### Calculated net spin moment per atom and degree of spin polarisation near the Fermi level of crystals that contain cobalt

For 13 crystals that contain cobalt, the net spin moment per atom and degree of spin polarisation near the Fermi level given here were obtained from PBEsol calculations carried out with GPAW. The crystal structures used here had been relaxed beforehand with PBE. The mean atomic mass is fixed by the formula of each crystal and is therefore not a calculated quantity.

```
crystal     structure  net moment per atom (μB)  degree of spin polarisation (%)  mean atomic mass (u)
CoPb2TeO6       Fm-3m                       0.3                               98                  69.7
CaCoO2         P4/mmm                       0.5                               75                  32.8
FeCoNi           I4mm                       1.6                               68                  57.8
FeCo5           P-3m1                       1.8                               67                  58.4
MnCoNi3Pd3      P-4m2                       1.1                               66                  76.2
CoNiCuPt         P4mm                       0.6                               56                  94.1
ZnCo3N          Pm-3m                       0.6                               34                  51.2
Co3Cu5Ru2       P-6m2                       0.4                               14                  69.7
Co3Ag5Ru2       P-6m2                       0.4                               14                  91.8
HfVCo4Si4        Cmmm                       0.1                               11                  57.8
CoAgRu2          Pmmm                       0.3                               11                  92.2
CoNiRu2         P-6m2                       0.2                               10                  79.9
Al2CoCu        P4/mmm                       0.1                                2                  44.1
```

The net spin moment per atom and the degree of spin polarisation near the Fermi level tend to rise together: where the net spin moment per atom is larger, the degree of spin polarisation near the Fermi level is mostly higher too. This is not without exceptions. CoNiCuPt, whose net spin moment per atom of 0.6 μB is larger than that of CoPb2TeO6 (0.3 μB), has a degree of spin polarisation near the Fermi level of 56 %, which is lower than the 98 % of CoPb2TeO6.